## Table of minimum optical phonon frequency and maximum zone-centre phonon frequency without LO shift for crystals of space group Pmm2

This update covers 15 crystals of space group Pmm2, with the minimum optical phonon frequency and maximum zone-centre phonon frequency without LO shift of each calculated with PET-OMat-S in UPET 0.3.1.

| crystal | min. optical phonon at Γ (cm⁻¹) | max. phonon at Γ, no LO shift (cm⁻¹) |
|---|---|---|
| Zr2HfNbO8 | 28 | 656 |
| ZrHf4Ta3Si8 | -81 | 361 |
| Si7Ge | 112 | 498 |
| MgTi2PbO6 | 67 | 796 |
| Si3Ge4Sn | 58 | 390 |
| YGaIn2N4 | -189 | 580 |
| Na2Cd2TeC | -35 | 572 |
| ZrHfPb2S6 | -33 | 380 |
| ZrHf3Si4 | -97 | 346 |
| Mg2ScTa | 98 | 305 |
| AlWN2 | 138 | 608 |
| ZrTi2TaSi4 | 36 | 392 |
| ZrNb2GeO8 | -121 | 636 |
| ZrHf3 | 69 | 142 |
| ZrTi3Si4 | 61 | 386 |

None of the other crystals reaches the minimum optical phonon frequency of AlWN2, which is 138 cm⁻¹, and none goes below that of YGaIn2N4, which is -189 cm⁻¹. We see no clear relation between the minimum optical phonon frequency and the maximum zone-centre phonon frequency without LO shift in this table. In the table above, a negative frequency stands for an imaginary one. Any imaginary frequency means the structure is not stable in this form. These calculations don't settle whether each crystal can be made. A few of them exist only on paper so far.